# Computed Debye temperature, minimum optical phonon frequency and longitudinal speed of sound of crystals of space group Pm

For 11 crystals of space group Pm I ran MACE-MPA-0 calculations in MACE. The table gives the resulting Debye temperature, minimum optical phonon frequency and longitudinal speed of sound.

```
crystal	elastic Debye temperature (K)	min. optical phonon at Γ (cm⁻¹)	longitudinal speed of sound (km/s)
Ti2Nb2CN	526.94	110.73	7.23
ZrTi3Si2Ge2	509.15	124.67	6.85
Ti2V2CN	639.21	82.08	8.39
Ni6IrRuSi8	459.46	83.30	6.11
YAl2GaN4	509.90	105.69	7.15
Ni3IrSiGe3	356.99	92.30	4.92
ScNbNi2	285.92	108.90	5.02
NiCu2Sn	305.12	86.60	4.49
Ti7CoSi8	568.19	92.46	7.48
NiAu2PdSi4	256.48	29.57	4.22
NdFe3B4	527.62	115.27	6.09
```

Where the Debye temperature is higher, the longitudinal speed of sound is mostly higher as well. NdFe3B4 and ZrTi3Si2Ge2 go against this. NdFe3B4 has the higher Debye temperature (527.62 K against 509.15 K), yet its longitudinal speed of sound is lower: 6.09 km/s against 6.85 km/s. The Debye temperature ranges from 256.48 K for NiAu2PdSi4 to 639.21 K for Ti2V2CN.